**Calculated outward shift of the neighbours, density of states near the Fermi level and defect formation energy of point defects in crystals that contain germanium**

For this report I calculated the outward shift of the neighbours, density of states near the Fermi level and defect formation energy of 9 point defects in crystals that contain germanium, using PBEsol in GPAW, and the results are gathered in the table below.

\begin{tabular}{lrrrrr}
\hline
crystal & crystal structure & defect & mean outward shift of neighbours (Å) & DOS within 0.4 eV of the Fermi level (states/eV per atom) & defect formation energy (eV) \\
\hline
Si4Ge3C & R3m & Ge-on-Si antisite (site 3 of 4), cell of 32 atoms & 0.044 & 0.115 & 0.38 \\
SiGe2Sn & P3m1 & Sn vacancy, cell of 35 atoms & -0.657 & 0.205 & 2.46 \\
Ge3C & R3m & Ge-on-C antisite, cell of 28 atoms & 0.322 & 0.159 & 0.32 \\
Si4Ge2SnC3 & P3m1 & Sn-on-Si antisite (site 3 of 4), cell of 30 atoms & 0.290 & 0.174 & -0.01 \\
Ca2Ge2Sn & P4/mbm & Sn-on-Ca antisite, cell of 30 atoms & 0.006 & 0.406 & 2.07 \\
SiGe & Iba2 & Ge-on-Si antisite, cell of 32 atoms & 0.051 & 0.199 & -0.30 \\
Ge3Sn & P3m1 & Sn-on-Ge antisite (site 5 of 6), cell of 32 atoms & 0.106 & 0.173 & 0.17 \\
Ti4Si7Ge & C2 & Ti vacancy (site 3 of 3), cell of 23 atoms & -0.048 & 0.446 & 4.01 \\
Si2GeC & P-4m2 & Si-on-Ge antisite, cell of 32 atoms & -0.039 & 0.199 & -0.22 \\
\hline
\end{tabular}

Broadly speaking, the outward shift of the neighbours falls as the density of states near the Fermi level rises, though there are some exceptions. One exception concerns the Sn-on-Si antisite in Si4Ge2SnC3 and the Ge-on-Si antisite in Si4Ge3C. The density of states near the Fermi level is higher for the Sn-on-Si antisite in Si4Ge2SnC3 (0.174 states/eV per atom) than for the Ge-on-Si antisite in Si4Ge3C (0.115 states/eV per atom), while the outward shift of the neighbours of the Sn-on-Si antisite in Si4Ge2SnC3, at 0.290 Å, is larger than that of the Ge-on-Si antisite in Si4Ge3C, at 0.044 Å. The outward shift of the neighbours is largest for the Ge-on-C antisite in Ge3C, at 0.322 Å, and smallest for the Sn vacancy in SiGe2Sn, at −0.657 Å.